## A table of computed change in volume per atom and distance to the site's neighbours for point defects in crystals that contain tungsten

Computed values of the change in volume per atom and distance to the site's neighbours are given for 16 point defects in crystals that contain tungsten. We used PET-MAD-S 1.6+D3(BJ) within UPET.

| crystal | crystal structure | defect | change in volume (%) | mean distance to neighbours (Å) |
|---|---|---|---|---|
| W2TeS3 | P3m1 | As-doped, cell of 24 atoms | 0.364 | 2.55 |
| WSe2 | P6_3/mmc | Sn-doped, cell of 24 atoms | 0.315 | 2.88 |
| W2SeS3 | P3m1 | As-doped, cell of 24 atoms | 0.777 | 2.55 |
| WMoTe2S2 | P3m1 | P-doped, cell of 24 atoms | 0.116 | 2.42 |
| W3MoSe4S4 | Pm | P-doped, cell of 24 atoms | 0.004 | 2.42 |
| WMo3Se5S3 | P3m1 | 11.1% N | -0.811 | 2.03 |
| W2Se3S | P3m1 | N-doped, cell of 24 atoms | -0.993 | 2.03 |
| WMoS4 | P-6m2 | 25% V | -0.601 | 2.36 |
| WMoTe2Se2 | Imm2 | 12.5% P | -0.932 | 2.42 |
| WTeSe | Cm | Nb-doped, cell of 24 atoms | 0.373 | 2.72 |
| WMoTeS3 | P3m1 | Se-doped, cell of 24 atoms | 1.129 | 2.53 |
| WMoSe2S2 | R3m | Cl-doped, cell of 24 atoms | 0.083 | 2.49 |
| WTeS | R3m | As-doped, cell of 36 atoms | 0.179 | 2.55 |
| W3SeS5 | Cm | Nb-doped, cell of 27 atoms | 0.783 | 2.47 |
| WMoP2Cl2 | P3m1 | O-doped, cell of 24 atoms | -0.192 | 2.05 |
| WS2 | P6_3/mmc | Cl-doped, +2% biaxial strain in the (0001) plane, cell of 24 atoms | 0.345 | 2.50 |

Consider Se-doped WMoTeS3 and As-doped WTeS. Their distances to the site's neighbours are close (2.53 Å and 2.55 Å). Their changes in volume per atom are clearly different (1.129 % and 0.179 %). A larger distance to the site's neighbours usually goes with a larger change in volume per atom in this set. Sn-doped WSe2 and Se-doped WMoTeS3 run against this trend. Sn-doped WSe2 has the larger distance to the site's neighbours (2.88 Å against 2.53 Å). Yet its change in volume per atom is smaller (0.315 % against 1.129 %).